Calculations with MACE-MPA-0+D3(BJ), performed in MACE, provide the outward shift of the neighbours and defect formation energy of the 12 point defects in crystals that contain oxygen tabulated below.

| crystal | crystal structure | defect | mean outward shift of neighbours (Å) | defect formation energy (eV) |
|---|---|---|---|---|
| YTaSi2O8 | I-4m2 | Si vacancy (site 1 of 2), cell of 35 atoms | −0.2 | 11.69 |
| BaSnO3 | cubic perovskite | Sn vacancy, cell of 39 atoms | 0.1 | 9.82 |
| Al2GaInO6 | R3 | In vacancy, cell of 39 atoms | 0.1 | 7.74 |
| K2TaNbO6 | P4/mmm | O vacancy (next to 2 Nb), cell of 29 atoms | 0.1 | 4.88 |
| MgZn2O3 | R3 | O vacancy (site 1 of 4), cell of 23 atoms | −0.2 | 4.85 |
| GeO2 | P4_2/mnm | O vacancy, cell of 23 atoms | 0.0 | 4.81 |
| Li2TaNbO6 | R3 | Li vacancy (site 2 of 2), cell of 39 atoms | 0.1 | 4.44 |
| HfGeO4 | I4_1/a | O vacancy, cell of 23 atoms | −0.3 | 4.43 |
| CdGeH2O4 | Pm | Cd vacancy, cell of 31 atoms | −0.1 | 3.94 |
| ZnCdH4O4 | P2/m | O vacancy (1-fold site), cell of 29 atoms | −0.9 | 3.77 |
| MgI2O6 | P3 | O vacancy (next to 1 I and 1 Mg), cell of 26 atoms | 0.1 | 2.12 |
| ZrTi2Pb3O9 | Cmm2 | Zr-on-Ti antisite, cell of 30 atoms | 0.2 | −0.40 |

For the crystals considered here, the outward shift of the neighbours and the defect formation energy vary largely independently of each other. Among the entries, the Si vacancy in YTaSi2O8 has the highest defect formation energy, at 11.69 eV, and the Zr-on-Ti antisite in ZrTi2Pb3O9 has the lowest defect formation energy, at −0.40 eV.

Only neutral defects are treated, and the pure elements serve as the reservoir for exchanged atoms.